Below you find the band gaps of 6 crystals of space group R3m that contain antimony. None of these values were measured. They were calculated with revPBE in SIESTA 5.4.2. The crystal structures were relaxed before these calculations. This was done with another method, PBE. The mean atomic mass is not a calculated result. It follows directly from the chemical formula.

| crystal | mean atomic mass (u) | band gap (eV) |
|---|---|---|
| GaIn6Sb7 | 115.1 | 0.000 |
| AlGaIn2Sb4 | 101.7 | 0.000 |
| InAlSb2 | 96.3 | 0.298 |
| Ga2SbAs | 84.0 | 0.000 |
| Al4InSb5 | 83.2 | 0.809 |
| Al4SbAsP2 | 45.8 | 0.384 |

There is a tendency in the table. Crystals with a larger band gap generally show a lower mean atomic mass. It holds for most crystals, but not necessarily for all. Take InAlSb2 and Ga2SbAs as a counterexample. Their band gap values are 0.298 eV and 0.000 eV. Their mean atomic mass values are 96.3 u and 84.0 u. So InAlSb2 has the larger band gap, but its mean atomic mass is higher. Now split the table into two groups. 3 crystals contain gallium. Their mean band gap is 0.000 eV. The remaining crystals have a mean band gap of 0.497 eV.